Volume per atom and Debye temperature for a set of crystals that contain antimony

For this exercise we computed the volume per atom and Debye temperature of 6 crystals that contain antimony with PBEsol, using VASP, and collected the results in the following table. The column with the mean atomic mass is derived from the formula and does not come from the calculations. Whether all of these crystals can be made is not something these calculations reveal, and some exist only on paper.

| crystal | structure | volume per atom (Å³) | mean atomic mass (u) | elastic Debye temperature (K) |
|---|---|---|---|---|
| Al2GaSb2N | Cm | 20.97 | 64 | 321.8 |
| Na3Sb | I4/mmm | 25.70 | 48 | 224.1 |
| AlIn3SbAs3 | P3m1 | 28.38 | 90 | 236.4 |
| GaB3Sb4 | Amm2 | 20.39 | 74 | 374.1 |
| Na3Sb | P6_3/mmc | 28.84 | 48 | 231.9 |
| NbV3Fe4Sb4 | P-43m | 16.00 | 80 | 373.2 |

Of all the crystals here, GaB3Sb4 has the highest Debye temperature (374.1 K), while Na3Sb (I4/mmm) has the lowest (224.1 K). If you plot the Debye temperature against the volume per atom, most points follow a falling trend, so a larger volume per atom usually means a lower Debye temperature. Contrary to this tendency, AlIn3SbAs3 has a larger volume per atom than Na3Sb (I4/mmm) (28.38 Å³ against 25.70 Å³), while its Debye temperature is higher (236.4 K against 224.1 K).